Using Elk with PW91, the band gaps were calculated for 8 crystals with the wurtzite structure. The table below shows what came out. The atomic positions and cell shapes come from an earlier relaxation with PBE. The mean atomic mass is given for reference. It follows from the formula and is not something the calculations produce.

```
crystal  band gap (eV)  mean atomic mass (u)
BN                 5.3                 12.41
AlN                4.1                 20.49
GaN                1.7                 41.87
ZnS                2.0                 48.72
InN                0.0                 64.41
GeSn               0.0                 95.67
HgS                0.0                116.33
InSb               0.0                118.29
```

As a rule, crystals with a higher mean atomic mass have a smaller band gap, though the rule does not hold in every case. We can see an exception when we compare ZnS with GaN. ZnS has the higher mean atomic mass (48.72 u against 41.87 u), and yet its band gap of 2.0 eV is larger than the 1.7 eV of GaN. If we pick out the 4 crystals that contain nitrogen, their mean band gap comes to 2.8 eV. The others have a mean band gap of 0.5 eV.